### Calculated minimum optical phonon frequency and minimum direct gap of crystals that contain selenium

The minimum optical phonon frequency and minimum direct gap given here for 19 crystals that contain selenium were obtained by calculation, with vdW-DF-cx as the method and SIESTA as the code. Unlike the other columns, the mean atomic mass comes from the formula of each crystal rather than from the calculations.

| crystal | min. optical phonon at Γ (cm⁻¹) | mean atomic mass (u) | minimum direct gap (eV) |
|---|---|---|---|
| As2Se3 (C2/m) | 57.0 | 77.4 | 0.658 |
| CuBSe2 (I-42d) | 61.1 | 58.1 | 1.704 |
| GePbSeS (R3m) | 62.5 | 97.7 | 0.244 |
| Al3CuP2Se2 (P-4m2) | 54.5 | 45.5 | 0.969 |
| ZnPbSeS (R3m) | 59.4 | 95.9 | 1.529 |
| ZnCdSe2 (R3m) | 43.5 | 83.9 | 0.803 |
| NaNbSe2 (P6_3/mmc) | 39.5 | 68.5 | 1.257 |
| BaSe3 (P-42_1m) | 61.4 | 93.6 | 1.061 |
| TiZnCu2Se4 (I-42m) | 40.1 | 69.5 | 0.601 |
| WMoSe4 (P-6m2) | 33.1 | 99.3 | 1.326 |
| MgZnSe2 (P3m1) | 55.6 | 61.9 | 1.746 |
| ZrHfSe4 (C2/m) | 57.9 | 97.6 | 0.252 |
| GeSb2Te3Se (R3m) | 40.0 | 111.1 | 0.438 |
| WSe2 (P6_3/mmc) | 23.9 | 113.9 | 1.552 |
| CaZnTeSe (R3m) | 34.9 | 78.0 | 1.797 |
| K2Se (antifluorite) | 119.2 | 52.4 | 2.396 |
| ZrZnCu2Se4 (I-42m) | 35.8 | 74.9 | 0.811 |
| MgZnTeSe (R3m) | 29.6 | 74.1 | 1.745 |
| MgZn4Se2S3 (R3m) | 26.0 | 54.0 | 1.751 |

In this table, minimum direct gap and minimum optical phonon frequency show no clear relation to each other. Of the crystals in the table, K2Se has the highest minimum optical phonon frequency, at 119.2 cm⁻¹, and WSe2 the lowest minimum optical phonon frequency, at 23.9 cm⁻¹. These calculations leave open whether all the crystals can be made, since some of them have so far existed only on paper.